## Sheets that contain indium: computed mean nearest-neighbour distance and energy above the bulk

Below are 11 sheets that contain indium with their mean nearest-neighbour distance and energy above the bulk. The values were calculated with SevenNet-l3i5+D3(BJ), using SevenNet.

```
crystal             form  mean nearest-neighbour distance (Å)  energy above the bulk (J/m²)
InSiTe3         3 layers                                 2.57                         0.299
GaIn3S4     single layer                                 2.46                         0.257
In2SeS          4 layers                                 2.60                         0.272
GaInSe2         3 layers                                 2.56                         0.301
Ga4In2SeS5      2 layers                                 2.40                         0.277
In6TeSe4S   single layer                                 2.65                         0.259
In6Te3Se2S      2 layers                                 2.72                         0.410
In4TeSeS2       3 layers                                 2.59                         0.246
GaIn2Se2S   single layer                                 2.52                         0.265
In6Se5S     single layer                                 2.64                         0.272
InCuP2Se6       2 layers                                 2.28                         0.315
```

For this set, the energy above the bulk and the mean nearest-neighbour distance appear unrelated. The energy above the bulk ranges from 0.246 J/m² for In4TeSeS2 to 0.410 J/m² for In6Te3Se2S.